The table below lists the elastic constant C11, Poisson's ratio and entropy at 298 K of 9 crystals of space group R3m, calculated at the PET-OMAD-S level with UPET.

| crystal | C11 (GPa) | Poisson's ratio | entropy at 298 K (J/(K·mol of atoms)) |
|---|---|---|---|
| SnPbSeS | 85 | 0.2975 | 47.20 |
| ZnHgSe2 | 83 | 0.3400 | 43.38 |
| ScGaAsP | 89 | 0.4307 | 32.24 |
| Al2SbP | 106 | 0.2940 | 27.54 |
| AlInP2 | 125 | 0.2992 | 26.92 |
| Al4AsP3 | 141 | 0.2784 | 22.88 |
| InBPN | 232 | 0.2882 | 17.12 |
| AlBAsN | 295 | 0.2507 | 14.37 |
| ScAlN2 | 272 | 0.3272 | 13.55 |

A lower elastic constant C11 is mostly found in crystals whose entropy at 298 K is higher. For SnPbSeS and ZnHgSe2 the tendency does not hold. With 47.20 J/(K·mol of atoms), the entropy at 298 K of SnPbSeS is higher than the 43.38 J/(K·mol of atoms) of ZnHgSe2, yet its elastic constant C11, 85 GPa, is higher than 83 GPa. The elastic constant C11 is highest for AlBAsN (295 GPa) and lowest for ZnHgSe2 (83 GPa).